For 10 crystals that contain arsenic, the table gives the elastic constant C44 and shear modulus. These values come from calculations with PET-MAD-S 1.6, carried out in UPET. The mean atomic mass in the table is taken from the formula rather than from the calculations.

```json
[
  {"crystal": "AlB5As2P4 (P3m1)", "C44 (GPa)": 83.1, "shear modulus (GPa)": 103.24, "mean atomic mass (u)": 29.6},
  {"crystal": "Al3Ga3AsN5 (P3m1)", "C44 (GPa)": 76.8, "shear modulus (GPa)": 81.07, "mean atomic mass (u)": 36.3},
  {"crystal": "Al5B2As5P2 (R3m)", "C44 (GPa)": 47.9, "shear modulus (GPa)": 52.34, "mean atomic mass (u)": 42.4},
  {"crystal": "Al3Ga3AsP5 (P3m1)", "C44 (GPa)": 38.8, "shear modulus (GPa)": 47.34, "mean atomic mass (u)": 43.3},
  {"crystal": "Al3Ga2As3P2 (R3m)", "C44 (GPa)": 38.0, "shear modulus (GPa)": 42.98, "mean atomic mass (u)": 50.7},
  {"crystal": "AlIn5As2P4 (P3m1)", "C44 (GPa)": 24.9, "shear modulus (GPa)": 29.17, "mean atomic mass (u)": 72.9},
  {"crystal": "In5SbAsP3 (R3m)", "C44 (GPa)": 23.3, "shear modulus (GPa)": 26.02, "mean atomic mass (u)": 86.4},
  {"crystal": "GaIn2SbAs2 (P3m1)", "C44 (GPa)": 22.7, "shear modulus (GPa)": 25.22, "mean atomic mass (u)": 95.2},
  {"crystal": "BaAs (P-6m2)", "C44 (GPa)": 17.2, "shear modulus (GPa)": 18.15, "mean atomic mass (u)": 106.1},
  {"crystal": "LiAs (P4/mmm)", "C44 (GPa)": 4.9, "shear modulus (GPa)": 14.40, "mean atomic mass (u)": 40.9}
]
```

Without a single exception, the crystals stand in the same order whether we rank them by shear modulus or by elastic constant C44.

These results say nothing about whether every crystal here can be made, and some of them exist only on paper.